Computed formation energy and density of states near the Fermi level of selected crystals that contain arsenic

The table below gives the formation energy and density of states near the Fermi level of 15 crystals that contain arsenic. All values were calculated with PBE in VASP 6.6.1.

| crystal | structure | formation energy (eV/atom) | DOS within 0.2 eV of the Fermi level (states/eV per atom) |
|---|---|---|---|
| AlGa3AsN3 | Amm2 | −0.278 | 0.10 |
| In4As3N | P-43m | −0.031 | 0.10 |
| In5As4N | R3m | −0.037 | 0.10 |
| Ga4Bi3As | Amm2 | −0.038 | 0.13 |
| In4BAs2N3 | R3m | 0.394 | 0.20 |
| CaAl2GaAs | P3m1 | −0.402 | 0.21 |
| SrCu4As2 | R-3m | −0.350 | 0.22 |
| AlAg6As | Pmm2 | 0.008 | 0.28 |
| Al4AsPTe3 | P-6m2 | 0.100 | 0.29 |
| ZnGaAuAs2 | P2/m | 0.053 | 0.33 |
| Cd2BiAsTe6 | P31m | −0.067 | 0.58 |
| Ba2AlAsSe6 | P4/mmm | −0.886 | 0.67 |
| TiMnAsP | P3m1 | −0.702 | 0.69 |
| LiCoAs | P4/nmm | −0.504 | 0.78 |
| NiAs | zinc blende | 0.037 | 0.83 |

Knowing the formation energy of a crystal in this table tells little about its density of states near the Fermi level.